Calculations with LDA in CP2K 2026.2 yield the elastic constant C11, elastic constant C33 and mean nearest-neighbour distance of 7 crystals of space group P4mm, which the table collects.

| crystal | C11 (GPa) | C33 (GPa) | mean nearest-neighbour distance (Å) |
|---|---|---|---|
| CuPbO2 | 197 | 36 | 2.0308 |
| MgPbO2 | 118 | 15 | 2.0757 |
| ZnPbO2 | 133 | 25 | 2.0723 |
| PbTiO3 | 278 | 79 | 1.9815 |
| GaCuO2 | 136 | 52 | 1.9642 |
| Zn2HgBiP | 74 | 42 | 2.6113 |
| Rb2Ca2SbAs | 46 | 38 | 3.1473 |

Of the crystals in the table, Rb2Ca2SbAs has the largest mean nearest-neighbour distance, 3.1473 Å, and GaCuO2 the smallest mean nearest-neighbour distance, 1.9642 Å. On the whole, a higher elastic constant C11 goes with a smaller mean nearest-neighbour distance. The tendency does not hold for CuPbO2 and GaCuO2. Although CuPbO2 has a higher elastic constant C11 (197 GPa, compared with 136 GPa), its mean nearest-neighbour distance is larger: 2.0308 Å against 1.9642 Å.